## Crystals of space group P-6m2: density and mean nearest-neighbour distance

We used the unnamed code with r2SCAN+rVV10 to calculate the density and mean nearest-neighbour distance of 8 crystals of space group P-6m2. The table shows what came out.

| crystal | density (g/cm³) | mean nearest-neighbour distance (Å) |
|---|---|---|
| ZnSn4PbN2 | 7.885 | 2.597 |
| Ti4ZnPbN2 | 7.353 | 2.288 |
| ZnGe4PbN2 | 6.973 | 2.356 |
| ZnSi4PbN2 | 5.269 | 2.251 |
| InB2N3 | 4.313 | 1.764 |
| ScB2N3 | 3.021 | 1.661 |
| AlB2N3 | 2.392 | 1.587 |
| BN | 2.340 | 1.444 |

Crystals with a higher density mostly also have a larger mean nearest-neighbour distance. This does not hold for Ti4ZnPbN2 and ZnGe4PbN2, though: the density of Ti4ZnPbN2 is higher (7.353 g/cm³ compared with 6.973 g/cm³), yet its mean nearest-neighbour distance is smaller than that of ZnGe4PbN2 (2.288 Å compared with 2.356 Å). ZnSn4PbN2 comes out with the largest mean nearest-neighbour distance in the table, 2.597 Å, while BN has the smallest, 1.444 Å.